The following table brings together 12 films that contain tin, with work function, density of states near the Fermi level and surface energy for each, as calculated with LDA in the program CP2K.

```
crystal         crystal structure    film  work function (eV)  DOS within 0.2 eV of the Fermi level (states/eV per atom)  surface energy (J/m²)
CoSn(10-10)                P6/mmm   6.0 Å               4.531                                                       1.04                    1.8
Sc2Ni2Sn(100)              P4/mbm   3.5 Å               3.423                                                       0.61                    1.8
Ni3Sn2Sb2(001)               C2/m   5.1 Å               4.457                                                       0.58                    0.9
Ni3Sn2Bi2(001)               C2/m  10.4 Å               4.439                                                       0.56                    0.8
SnC(11-20)                   R-3m   3.5 Å               4.049                                                       0.48                    0.9
CdSnAs2(11-20)               R-3m   8.0 Å               4.791                                                       0.43                    0.7
Si2Sn(110)               I4_1/amd   7.0 Å               4.479                                                       0.40                    1.1
Cu2Sn3(0001)             P6_3/mmc  18.8 Å               4.516                                                       0.36                    0.8
Si2Ge2SnC(010)               Imm2   5.8 Å               4.944                                                       0.34                    1.2
Cu3Sn(0001)              P6_3/mmc   8.4 Å               5.001                                                       0.27                    1.2
Ag3Sn(100)                   Pmmn   9.6 Å               4.855                                                       0.26                    0.9
CuAg2Sn(100)               Pmn2_1   9.2 Å               4.834                                                       0.26                    0.9
```

The work function spans a range from 3.423 eV for Sc2Ni2Sn(100) up to 5.001 eV for Cu3Sn(0001). Broadly speaking, a larger work function goes hand in hand with a lower density of states near the Fermi level in this table. The comparison between CoSn(10-10) and SnC(11-20) breaks the pattern. The work function is 4.531 eV for CoSn(10-10) and 4.049 eV for SnC(11-20), but the density of states near the Fermi level of CoSn(10-10), 1.04 states/eV per atom, is higher than the 0.48 states/eV per atom found for SnC(11-20). The 3 crystals in the table that contain nickel have a mean work function of 4.106 eV, compared with 4.667 eV for the rest. CoSn(10-10) and Cu2Sn3(0001) are almost identical in work function, at 4.531 eV and 4.516 eV, yet their density of states near the Fermi level differs clearly: 1.04 states/eV per atom against 0.36 states/eV per atom.